Band gaps of crystals that contain arsenic

The table below lists the band gaps of 7 crystals that contain arsenic, calculated with r2SCAN in VASP. Structural relaxation was carried out separately, with PBEsol, prior to these calculations. The mean atomic mass is not a result of the calculations. It follows directly from the chemical formula.

```
crystal      structure  band gap (eV)  mean atomic mass (u)
Fe2Cu2AsP         P4mm          0.000                  57.4
AlGaIn2As3P         Cm          0.982                  72.8
Al3AsP2           P3m1          1.671                  36.3
Nb2AsP            Imm2          0.000                  72.9
FePdAs2Se2        P2_1          0.422                  78.3
AlGaAsP            R3m          1.678                  50.7
Al2AsP           F-43m          1.756                  40.0
```

For the 4 entries that contain aluminium, the band gap averages 1.522 eV. For all other entries it averages 0.141 eV. Crystals with a larger band gap tend to have a lower mean atomic mass. Compare FePdAs2Se2 and Fe2Cu2AsP: the band gap is 0.422 eV for FePdAs2Se2 and 0.000 eV for Fe2Cu2AsP, so FePdAs2Se2 has the larger band gap. Its mean atomic mass, however, is higher: 78.3 u against 57.4 u.